We calculated effective hole mass, formation energy and volume per atom for 10 crystals that contain tungsten. The method was PBE+D3(BJ) and the program was VASP. The results are collected in the table below.

```
crystal       structure  hole mass (mₑ)  formation energy (eV/atom)  volume per atom (Å³)
WMoO4                Cm            0.48                      -1.908                  11.5
W4Se5S3              Cm            0.75                      -0.699                  19.0
W2Mo2Se3S5           Pm            0.80                      -0.840                  18.3
W3MoSeS7           P3m1            0.85                      -0.917                  17.7
W3MoTeSe4S3          Pm            0.88                      -0.659                  19.4
W3MoTe2Se6         P3m1            0.97                      -0.442                  20.9
WMoTeSe2S            Pm            0.99                      -0.568                  20.5
WTeS               C2/m            1.06                      -0.492                  21.1
WMo3Te2Se4S2         Pm            1.46                      -0.603                  20.4
WMo3Te2SeS5          Pm            2.40                      -0.731                  19.5
```

W3MoTe2Se6 has the highest formation energy in the table, -0.442 eV/atom. At the other end, WMoO4 has the lowest formation energy, -1.908 eV/atom. For most crystals here, the volume per atom and the formation energy change in the same direction. A larger volume per atom usually comes with a higher formation energy. WTeS and W3MoTe2Se6 go against this tendency. WTeS has the larger volume per atom of the two (21.1 Å³ and 20.9 Å³), but its formation energy of -0.492 eV/atom is lower than that of W3MoTe2Se6, which is -0.442 eV/atom. Averaged over the 6 crystals that contain tellurium, the formation energy is -0.583 eV/atom. Averaged over all other crystals, it is -1.091 eV/atom.

These results come from calculations alone. They do not show that all of the crystals can be made, and some have only ever existed on paper.